### Point defects in crystals that contain germanium: distance to the site's neighbours, substitution energy and change in volume per atom

This table shows the distance to the site's neighbours, substitution energy and change in volume per atom of 19 point defects in crystals that contain germanium. None of the values is measured: all were calculated in MACE 0.3.16 with MACE-MPA-0.

```
crystal,crystal structure,defect,mean distance to neighbours (Å),substitution energy (eV),change in volume (%)
GeSb2Te4,R-3m,"I-doped, cell of 28 atoms",3.3096,-0.51,1.9
MoGe2,I4/mmm,"Ga-doped, cell of 27 atoms",2.7696,0.02,-0.3
Ge15Sn,P3m1,"Sb-doped, cell of 48 atoms",2.6582,0.35,0.9
WMoSi2Ge2,P4mm,"V-doped, cell of 24 atoms",2.6477,-0.56,-0.8
Si3Ge2,R-3m,"Sb-doped, cell of 30 atoms",2.6218,0.59,1.6
Si13Ge3,Cm,"In-doped, cell of 32 atoms",2.5386,1.12,2.2
CaCdGeP2,P6_3mc,"Ag-doped, cell of 30 atoms",2.5155,0.52,-0.9
MgGeP2,I-42d,"Ag-doped, cell of 40 atoms",2.5115,1.27,-0.3
SiGe3,Cm,"Al-doped, cell of 36 atoms",2.4736,0.24,0.4
Si4Ge5Sn,Cm,"Ga-doped, cell of 30 atoms",2.4517,-0.04,0.6
SiGe5,C2/m,"Ga-doped, cell of 24 atoms",2.4460,0.12,0.1
GeSe2,I-42d,"P-doped, cell of 24 atoms",2.3016,1.35,-1.5
TiSiGeSnO8,Imm2,"P-doped, cell of 36 atoms",2.2675,6.89,5.1
Zr3Ge3N8,R-3m,"O-doped, cell of 28 atoms",2.1818,-2.95,0.2
Si3Ge5Sn2,R3m,"B-doped, cell of 30 atoms",2.1724,1.29,-2.5
HfGeO4,Cmmm,"Sb-doped, cell of 24 atoms",2.0341,0.55,3.7
Zn2GeSnO6,R3,"Ga-doped, cell of 40 atoms",2.0109,0.14,0.5
Si4GeC3,P-43m,"B-doped, cell of 32 atoms",1.9277,-2.23,-4.3
Si3Ge3N8,Cc,"Ga-doped, cell of 28 atoms",1.8995,0.07,0.4
```

For these crystals the substitution energy does not follow the change in volume per atom in any clear way. The defect energies are for neutral defects, with atoms taken from or returned to the pure elements.